### Density of states near the Fermi level, Fermi velocity and formation energy of crystals that contain magnesium

Here are calculated values for 9 crystals that contain magnesium, covering density of states near the Fermi level, Fermi velocity and formation energy, obtained with PBE using GPAW. The mean atomic mass column comes straight from the chemical formula rather than from the calculations.

<table>
<tr><th>crystal</th><th>structure</th><th>DOS within 0.2 eV of the Fermi level (states/eV per atom)</th><th>mean Fermi velocity (×10⁵ m/s)</th><th>formation energy (eV/atom)</th><th>mean atomic mass (u)</th></tr>
<tr><td>LiMgPd2</td><td>Heusler</td><td>0.189</td><td>10.7</td><td>−0.6059</td><td>61</td></tr>
<tr><td>MgB2</td><td>P6/mmm</td><td>0.234</td><td>8.4</td><td>−0.1306</td><td>15</td></tr>
<tr><td>Mg2CuAg</td><td>P4/mmm</td><td>0.294</td><td>11.2</td><td>−0.1735</td><td>55</td></tr>
<tr><td>MgCu2</td><td>I4/mmm</td><td>0.315</td><td>10.5</td><td>−0.0625</td><td>50</td></tr>
<tr><td>Mg2InAu</td><td>Pmm2</td><td>0.326</td><td>9.9</td><td>−0.2540</td><td>90</td></tr>
<tr><td>MgAuSn</td><td>half-Heusler</td><td>0.350</td><td>9.8</td><td>−0.4574</td><td>113</td></tr>
<tr><td>MgCuPBr</td><td>P4/mmm</td><td>0.626</td><td>4.1</td><td>−0.2566</td><td>50</td></tr>
<tr><td>CaMg</td><td>R-3m</td><td>1.028</td><td>4.8</td><td>0.0564</td><td>32</td></tr>
<tr><td>MgSc</td><td>CsCl type</td><td>1.219</td><td>3.1</td><td>−0.0392</td><td>35</td></tr>
</table>

The Fermi velocity is highest for Mg2CuAg, at 11.2 ×10⁵ m/s, and lowest for MgSc, at 3.1 ×10⁵ m/s. There is a general tendency for the Fermi velocity to be lower where the density of states near the Fermi level is higher, with some exceptions. The trend breaks for MgCu2 relative to MgB2, where a higher density of states near the Fermi level (0.315 states/eV per atom rather than 0.234 states/eV per atom) comes with a Fermi velocity that is higher, namely 10.5 ×10⁵ m/s rather than 8.4 ×10⁵ m/s.